Results for crystals of space group Pmm2 that contain germanium: lattice parameter a and density

Calculated values of lattice parameter a and density follow for 10 crystals of space group Pmm2 that contain germanium. Method: GFN1-xTB. Program: tblite 0.8.0. The calculations do not give the mean atomic mass. The formula fixes it.

| crystal | mean atomic mass (u) | a (Å) | density (g/cm³) |
|---|---|---|---|
| Si4GeC3 | 28 | 2.86 | 3.147 |
| TaSi3Ge3C | 62 | 3.30 | 6.617 |
| SiGe2C | 46 | 3.50 | 4.357 |
| TaSi5Ge6 | 63 | 3.90 | 4.562 |
| Si3Ge3PbC | 65 | 3.97 | 5.060 |
| SiGe7 | 67 | 4.09 | 4.632 |
| Ge7Pb | 89 | 4.19 | 5.684 |
| Si2Ge3Sn3 | 79 | 4.20 | 4.885 |
| Ge11Sn5 | 87 | 4.24 | 5.436 |
| GeSn | 96 | 4.29 | 5.606 |

The lattice parameter a ranges from 2.86 Å for Si4GeC3 to 4.29 Å for GeSn. The trend is positive. Crystals whose mean atomic mass is higher usually show a larger lattice parameter a. The trend fails for TaSi3Ge3C and SiGe2C. Of the two, TaSi3Ge3C has the higher mean atomic mass, at 62 u against 46 u. Yet its lattice parameter a of 3.30 Å is smaller than the 3.50 Å of SiGe2C.